Calculations with PBE+D3(BJ) in the unnamed plane-wave code gave the density and volume per atom of the 11 crystals of space group I4/mmm listed here. Unlike the other columns, the mean atomic mass was derived from the formula rather than calculated.

```
crystal  mean atomic mass (u)  density (g/cm³)  volume per atom (Å³)
RbSi2                      47              2.2                 36.43
Na                         23              1.1                 33.94
Tl                        204             11.6                 29.25
Br                         80              4.6                 28.73
In                        115              7.3                 26.09
Ga                         70              6.5                 17.95
Ba2HfO4                    74              7.3                 16.70
BaO2                       56              5.7                 16.55
Al                         27              2.8                 15.79
Al2Cu                      39              4.2                 15.48
Be                          9              2.0                  7.34
```

The crystals with the higher mean atomic mass generally also had the higher density. Compared with Ga, Br had a higher mean atomic mass, 80 u against 70 u, but a lower density, 4.6 g/cm³ against 6.5 g/cm³, contrary to the tendency.

Br was the less dense of the two even though its atoms were heavier than those of Ga. The reason was that they took up more room, with a volume per atom of 28.73 Å³ against 17.95 Å³. Tl showed the highest density in the table (11.6 g/cm³), while the lowest density, 1.1 g/cm³, was found for Na.